## Calculated elastic constant C12, elastic constant C33 and longitudinal speed of sound for crystals of four elements

Quantum ESPRESSO was used with PBE to calculate elastic constant C12, elastic constant C33 and longitudinal speed of sound. The calculations cover 16 crystals of four elements. The table below gives the results.

| crystal | structure | C12 (GPa) | C33 (GPa) | longitudinal speed of sound (km/s) |
|---|---|---|---|---|
| ScAlInN3 | P3m1 | 127.2 | 416.9 | 7.80 |
| HfTiCN | P4/mmm | 164.4 | 517.8 | 7.33 |
| AlGaIn2O6 | P-6m2 | 137.1 | 275.8 | 6.83 |
| ScV2BrN2 | P-6m2 | 58.8 | 374.1 | 6.63 |
| ScGa2InO6 | R3 | 149.2 | 230.4 | 6.62 |
| ScAl2BiO6 | R3 | 135.5 | 229.6 | 6.61 |
| ScGaIn2O6 | R3 | 145.9 | 229.9 | 6.47 |
| TiTaAl5Co | P4/mmm | 123.4 | 226.3 | 6.40 |
| Ba2TaAlO6 | P4/mmm | 100.8 | 206.6 | 6.36 |
| Ba2ZrPbO6 | P4/mmm | 85.7 | 242.2 | 5.67 |
| MgZn2CdO4 | P3m1 | 89.6 | 182.2 | 5.56 |
| SrMoGeO6 | P312 | 110.4 | 106.6 | 5.56 |
| PbSbAsO6 | P312 | 103.0 | 111.9 | 5.02 |
| La2AlBiO6 | R-3 | 102.1 | 187.7 | 4.97 |
| AlGa2SbAs2 | I-4m2 | 20.5 | 91.7 | 4.73 |
| AlGaInAs3 | P3m1 | 36.3 | 116.1 | 4.62 |

The elastic constant C12 and the longitudinal speed of sound mostly rise together. Where the elastic constant C12 is higher, the longitudinal speed of sound is usually higher too. Compare SrMoGeO6 with ScV2BrN2. The elastic constant C12 is 110.4 GPa for SrMoGeO6 and 58.8 GPa for ScV2BrN2, so it is higher for SrMoGeO6. The longitudinal speed of sound is 5.56 km/s for SrMoGeO6 and 6.63 km/s for ScV2BrN2, which is lower for SrMoGeO6.